The table gives calculated values of the net spin moment per atom and degree of spin polarisation near the Fermi level for 6 crystals that contain iron. The calculations were done in GPAW with local orbitals with PBE. For the relaxation of the crystal structures, PBEsol was used, a different method from the one behind these values.

| crystal | net moment per atom (μB) | degree of spin polarisation (%) |
|---|---|---|
| BiFeO3 (R3m) | 0.575 | 61.6 |
| Fe2Sb2P3Cl3 (Pmm2) | 0.444 | 34.9 |
| FeRuBi2O6 (R3) | 0.386 | 29.4 |
| FeCo (CsCl type) | 2.188 | 68.4 |
| AlFeCu3Pd3 (P-4m2) | 0.446 | 61.0 |
| FePd (CsCl type) | 1.683 | 83.6 |

On the whole, the degree of spin polarisation near the Fermi level tends to be higher where the net spin moment per atom is larger. An exception is FeCo: its net spin moment per atom is larger than that of FePd (2.188 μB against 1.683 μB), yet its degree of spin polarisation near the Fermi level is lower (68.4 % against 83.6 %). The degree of spin polarisation near the Fermi level of Fe2Sb2P3Cl3 is 34.9 % and that of AlFeCu3Pd3 is 61.0 %, a clear difference, even though their net spin moment per atom is nearly the same (0.444 μB and 0.446 μB). The degree of spin polarisation near the Fermi level ranges from 29.4 % for FeRuBi2O6 up to 83.6 % for FePd. These results do not show whether each crystal can be produced in practice, and some of the structures exist only on paper.